For 16 crystals of four elements I computed the formation energy and band gap with PBEsol in ABINIT, and the results are collected in the table below.

| crystal | structure | formation energy (eV/atom) | band gap (eV) |
|---|---|---|---|
| Na4IBr3O12 | R3 | -0.7303 | 4.115 |
| Li4YTaO6 | C2 | -2.7032 | 4.005 |
| KNaGa2O4 | P1 | -1.8032 | 2.982 |
| HfSnPb2O6 | P4/mmm | -1.9933 | 2.404 |
| RbPbI2Br | P4/mmm | -1.1795 | 1.193 |
| Ga2InBiO6 | P-3m1 | -1.6088 | 0.848 |
| Hf3Si5Ge4C4 | Pm | -0.0301 | 0.000 |
| VSi5SnC5 | Cm | 0.1955 | 0.000 |
| Si5Ge2SnC4 | P3m1 | 0.3465 | 0.000 |
| Ga2In2SbP3 | Cm | -0.1472 | 0.000 |
| AlAgPtRu | P-43m | -0.1454 | 0.000 |
| Si4Ge2SnC | P3m1 | 0.3136 | 0.000 |
| GeBiSbTe4 | R3m | -0.0222 | 0.000 |
| PtSi2SnC2 | P3m1 | -0.0563 | 0.000 |
| Hf2TiVSi8 | Cm | -0.5556 | 0.000 |
| Ga3InAs2N2 | Pm | -0.1391 | 0.000 |

On the whole, a larger band gap goes along with a lower formation energy in this set. The trend breaks for Na4IBr3O12 relative to HfSnPb2O6, where a larger band gap (4.115 eV rather than 2.404 eV) comes with a formation energy that is higher, namely -0.7303 eV/atom rather than -1.9933 eV/atom. Splitting the table, the 5 crystals that contain oxygen come to a mean formation energy of -1.7678 eV/atom, and the others to -0.1291 eV/atom.